This table gathers calculated values of the density and formation energy for 12 crystals that contain titanium. All of them come from SevenNet-l3i5 calculations run in SevenNet.

```
crystal	density (g/cm³)	formation energy (eV/atom)
Zr2HfTiO8 (C2/m)	5.9	-3.2638
CaTiO3 (Imma)	3.9	-3.1356
Ba2SrTi3O9 (Pmm2)	5.5	-3.1073
YScTi2O6 (P3m1)	4.8	-3.0305
HfTiCl6 (Fm-3m)	3.0	-1.6470
Ti2N (I4_1/amd)	4.8	-1.3600
ZrTi3Si4 (P2_1/m)	4.6	-0.8025
TiWN2 (P3m1)	8.9	-0.7847
TiTa3C4 (Cmmm)	12.0	-0.7449
TiAl3Ni2 (P-3m1)	5.0	-0.5537
TiCo3 (Cu3Au type)	8.0	-0.3067
TiAl4Cu (Amm2)	4.0	-0.2814
```

The formation energy gives little indication of the density here, since the two do not follow each other in any clear way. Of the crystals in the table, TiAl4Cu has the highest formation energy, at -0.2814 eV/atom, and Zr2HfTiO8 the lowest formation energy, at -3.2638 eV/atom.

Calculations of this kind do not show whether all of these crystals can be made, and some of them exist only on paper.